# Results for films that contain gallium: electron affinity and surface energy

This table gives calculated values, not measured ones: the electron affinity and surface energy of 13 films that contain gallium, obtained with PBE in VASP.

```
crystal,crystal structure,film,electron affinity (eV),surface energy (J/m²)
GaAl3N4(11-20),R-3m,7.3 Å,4.354,2.7
Al2GaInN4(11-20),P3m1,4.9 Å,4.296,1.6
GaAlP2(11-20),P3m1,9.7 Å,3.978,0.7
Ga3AsP2(11-20),P3m1,5.9 Å,4.817,0.7
CaGa2As2(11-20),R-3m,8.1 Å,3.483,0.7
AlGaO3(100),C2/m,10.4 Å,4.322,0.6
AlGa2SbP2(100),I-4m2,8.1 Å,4.064,0.6
Al4GaSb2As3(11-20),R3m,6.3 Å,4.868,0.6
Al2GaSb3(010),Imm2,6.6 Å,4.665,0.6
Al2Ga3SbAs4(010),Imm2,8.3 Å,3.984,0.6
GaBAs2(11-20),R3m,14.9 Å,4.415,0.4
AlGaIn3As3N2(010),Cm,3.9 Å,3.653,0.3
LiGaAsI(11-20),R3m,12.4 Å,3.940,0.3
```

The electron affinity ranges from 3.483 eV for CaGa2As2(11-20) to 4.868 eV for Al4GaSb2As3(11-20). In this table, the electron affinity and the surface energy show no clear relation. Al2GaInN4(11-20) and AlGaO3(100) have nearly the same electron affinity (4.296 eV and 4.322 eV) but clearly different values of the surface energy (1.6 J/m² and 0.6 J/m²).